The table covers 8 films with (110) faces that contain arsenic. Their surface energy and band gap were not measured but calculated, using LDA as implemented in VASP.

```
crystal       crystal structure    film  surface energy (J/m²)  band gap (eV)
CuAsN2(110)               I-42d   4.8 Å                   1.04            0.0
NiSiAs(110)        half-Heusler   9.9 Å                   0.85            0.0
NbAs(110)                I4_1md   8.5 Å                   2.27            0.0
GaAs(110)                  Pa-3  12.2 Å                   0.84            0.2
InAs(110)           zinc blende  10.7 Å                   0.64            0.6
AlAs(110)           zinc blende  10.1 Å                   0.91            0.7
MgSiAs2(110)              I-42d  10.5 Å                   0.80            0.9
ZnGeAs2(110)              I-42d   4.0 Å                   0.68            0.9
```

The surface energy was highest for NbAs(110) and lowest for InAs(110), with values of 2.27 J/m² and 0.64 J/m². In most pairs of crystals, the one with the higher surface energy had the smaller band gap. Not every pair followed it. AlAs(110) had a higher surface energy than GaAs(110) (0.91 J/m² against 0.84 J/m²), but a band gap of 0.7 eV, which was larger than the 0.2 eV of GaAs(110).